## Calculated maximum gap near the Fermi level and substitution energy of antimony-doped crystals that contain phosphorus

We consider 8 antimony-doped crystals that contain phosphorus. For each of them, maximum gap near the Fermi level and substitution energy were calculated with PBEsol, using Quantum ESPRESSO.

```
crystal,crystal structure,defect,max. gap near the Fermi level (eV),substitution energy (eV)
Ga5As4P,R3m,"Sb-doped, cell of 30 atoms",0.43,0.629
Al4Ga2As5P,Cm,"Sb-doped, cell of 36 atoms",0.87,0.849
Ga4AsP3,P-43m,"Sb-doped, cell of 32 atoms",0.94,0.783
Al2GaIn2P5,R3m,"Sb-doped, cell of 30 atoms",1.17,0.714
GaP,zinc blende,"Sb-doped, cell of 32 atoms",1.22,0.992
AlGaInP3,Imm2,"Sb-doped, cell of 30 atoms",1.30,1.012
AlP,wurtzite,"Sb-doped, cell of 36 atoms",1.64,1.362
NaPN2,I-42d,"Sb-doped, cell of 32 atoms",3.46,4.202
```

For Sb-doped NaPN2 the maximum gap near the Fermi level is 3.46 eV, the largest value in the table. For Sb-doped Ga5As4P it is 0.43 eV, the smallest value. There is a general trend between the substitution energy and the maximum gap near the Fermi level. It is not strict, but a higher substitution energy mostly means a larger maximum gap near the Fermi level. Sb-doped Al4Ga2As5P and Sb-doped Al2GaIn2P5 run against this tendency. Although Sb-doped Al4Ga2As5P has the higher substitution energy (0.849 eV, compared with 0.714 eV for Sb-doped Al2GaIn2P5), its maximum gap near the Fermi level of 0.87 eV is smaller than the 1.17 eV of Sb-doped Al2GaIn2P5. Of the crystals in the table, 3 contain arsenic. Their average maximum gap near the Fermi level is 0.75 eV. For the remaining crystals the average is 1.76 eV.